Crystals that contain cobalt compared by formation energy and density

For this comparison I took 10 crystals that contain cobalt and calculated their formation energy and density with SevenNet-0, using SevenNet.

| crystal | structure | formation energy (eV/atom) | density (g/cm³) |
|---|---|---|---|
| CoCu | Cmmm | 0.17 | 8.85 |
| Fe2Co5Ni3 | P3m1 | 0.06 | 9.21 |
| Co2NiCu4Pt | P4mm | 0.04 | 10.88 |
| V4Co3Ni5Sn4 | P-43m | -0.14 | 8.66 |
| TiCo2Sn | Heusler | -0.40 | 8.36 |
| Co7PtSi4 | Pmm2 | -0.43 | 8.81 |
| Co2NiSi6 | P-3m1 | -0.45 | 4.89 |
| NaCoCuS2 | P3m1 | -0.49 | 4.15 |
| MnCoP4 | P2/m | -0.54 | 5.01 |
| TiCoNiSi2 | I-4m2 | -0.65 | 5.71 |

I see a general tendency for the density to be higher when the formation energy is higher. It is a tendency, not a law. The tendency does not hold for CoCu compared with Co2NiCu4Pt. Although the formation energy of CoCu is higher (0.17 eV/atom against 0.04 eV/atom), its density, 8.85 g/cm³, is lower than the 10.88 g/cm³ of Co2NiCu4Pt. A second exception involves Co2NiSi6 and TiCoNiSi2: Co2NiSi6 has the higher formation energy (-0.45 eV/atom against -0.65 eV/atom), yet its density of 4.89 g/cm³ is lower than the 5.71 g/cm³ of TiCoNiSi2. CoCu has the highest formation energy here (0.17 eV/atom), while TiCoNiSi2 sits at the other end with -0.65 eV/atom.